# Table of band gap and maximum zone-centre phonon frequency without LO shift for crystals that contain arsenic

Listed here are 11 crystals that contain arsenic with their band gap and maximum zone-centre phonon frequency without LO shift, all calculated with PBEsol using VASP.

| crystal | structure | band gap (eV) | max. phonon at Γ, no LO shift (cm⁻¹) |
|---|---|---|---|
| KAsO2 | Pbcm | 3.675 | 824 |
| B3AsP2 | I-4m2 | 0.957 | 783 |
| Mg3BiAs2P | P-6m2 | 0.000 | 408 |
| Al5Sb4As | R3m | 0.392 | 353 |
| AlSb2As3 | I-4m2 | 0.000 | 339 |
| AlGa2In3As6 | P31m | 0.000 | 332 |
| MoAs | P6_3/mmc | 0.000 | 314 |
| GaIn5As6 | P-4m2 | 0.000 | 239 |
| SrAg2As2 | P4/nmm | 0.000 | 215 |
| InAs | wurtzite | 0.000 | 210 |
| Ba3AsN | Pm-3m | 0.000 | 118 |

There is a general tendency for a higher maximum zone-centre phonon frequency without LO shift to be accompanied by a larger band gap. Mg3BiAs2P is an exception: its maximum zone-centre phonon frequency without LO shift is higher than that of Al5Sb4As (408 cm⁻¹ against 353 cm⁻¹), yet its band gap is smaller (0.000 eV against 0.392 eV). The values of maximum zone-centre phonon frequency without LO shift span the interval between Ba3AsN, with 118 cm⁻¹, and KAsO2, with 824 cm⁻¹.